Crystals with the half-Heusler structure: Fermi velocity and lattice parameter a

The Fermi velocity and lattice parameter a listed here for 6 crystals with the half-Heusler structure are calculated values (MS2, GPAW).

```
crystal  mean Fermi velocity (×10⁵ m/s)  a (Å)
TaNiSi                            3.991   5.62
TaPtSi                            2.805   5.95
TiTaSi                            3.796   6.12
MgCuSn                           10.215   6.15
LiMgSn                            8.507   6.36
MgAuSn                           10.299   6.41
```

In this table, a higher Fermi velocity usually comes with a larger lattice parameter a. Not every pair fits. Although the Fermi velocity of TaNiSi is higher than that of TaPtSi (3.991 ×10⁵ m/s, 2.805 ×10⁵ m/s), its lattice parameter a, 5.62 Å, is smaller than the 5.95 Å of TaPtSi. The Fermi velocity is highest for MgAuSn (10.299 ×10⁵ m/s) and lowest for TaPtSi (2.805 ×10⁵ m/s). If the table is split, the 3 crystals that contain tantalum come to a mean Fermi velocity of 3.531 ×10⁵ m/s, the rest to 9.674 ×10⁵ m/s.